### Comparing lattice parameter a and maximum zone-centre phonon frequency without LO shift across crystals with the spinel structure

This table covers 8 crystals with the spinel structure. For each one it gives the lattice parameter a and maximum zone-centre phonon frequency without LO shift. We calculated these with PBEsol, using VASP.

```
crystal,a (Å),"max. phonon at Γ, no LO shift (cm⁻¹)"
Al2NiO4,8.071,737.9
Mg2GeO4,8.261,743.9
Au2MoO4,9.304,793.1
Sc2CdS4,10.679,372.3
Mg2SiO4,8.077,810.6
Mg2SnO4,8.580,698.8
Al2CuSe4,10.419,307.3
Mg2SiSe4,10.715,387.0
```

In most cases, a larger lattice parameter a goes with a lower maximum zone-centre phonon frequency without LO shift. There may be exceptions. Compare Au2MoO4 with Al2NiO4. The lattice parameter a is larger for Au2MoO4 (9.304 Å) than for Al2NiO4 (8.071 Å). But the maximum zone-centre phonon frequency without LO shift of Au2MoO4 (793.1 cm⁻¹) is higher than that of Al2NiO4 (737.9 cm⁻¹).